### Computed values for crystals that contain silicon: mean nearest-neighbour distance, formation energy, density and minimum direct gap

What follows is a table of 12 crystals that contain silicon. The mean nearest-neighbour distance, formation energy, density and minimum direct gap given for each were calculated in GPAW with r2SCAN.

| crystal | structure | mean nearest-neighbour distance (Å) | formation energy (eV/atom) | density (g/cm³) | minimum direct gap (eV) |
|---|---|---|---|---|---|
| SiO2 | C222_1 | 1.617 | -2.92 | 2.233 | 6.4 |
| SiGeO4 | P312 | 1.649 | -2.28 | 2.759 | 5.0 |
| Hf3SiO8 | Immm | 1.916 | -3.41 | 8.433 | 3.3 |
| K2SiF6 | Fm-3m | 1.959 | -3.37 | 2.844 | 8.6 |
| Zr2HfSiC4 | P3m1 | 2.060 | -0.32 | 6.150 | 1.5 |
| Si7Ge | Amm2 | 2.363 | 0.01 | 2.724 | 0.9 |
| Si3Ge5 | P-43m | 2.415 | 0.02 | 4.263 | 0.8 |
| Si5Ge11 | P3m1 | 2.418 | 0.03 | 4.443 | 0.4 |
| Ti3SiGe4 | P3m1 | 2.475 | 0.37 | 3.940 | 0.3 |
| Ag2HgSiTe4 | I-42m | 2.641 | -0.15 | 6.285 | 0.2 |
| Si3Bi4 | P-43m | 2.726 | 0.30 | 6.971 | 0.4 |
| Sr2Si | antifluorite | 3.305 | -0.46 | 3.037 | 0.5 |

- The mean nearest-neighbour distance spans a range from 1.617 Å for SiO2 up to 3.305 Å for Sr2Si.
- The mean nearest-neighbour distance tends to run against the minimum direct gap. Crystals whose minimum direct gap is larger mostly show a smaller mean nearest-neighbour distance, though not in every case.
- Sr2Si is an exception: its minimum direct gap is larger than that of Ti3SiGe4 (0.5 eV against 0.3 eV), yet its mean nearest-neighbour distance is larger, 3.305 Å against 2.475 Å.
- The comparison of K2SiF6 with SiGeO4 likewise runs against the trend. The minimum direct gap of K2SiF6 is larger (8.6 eV versus 5.0 eV), but its mean nearest-neighbour distance of 1.959 Å is larger than the 1.649 Å of SiGeO4.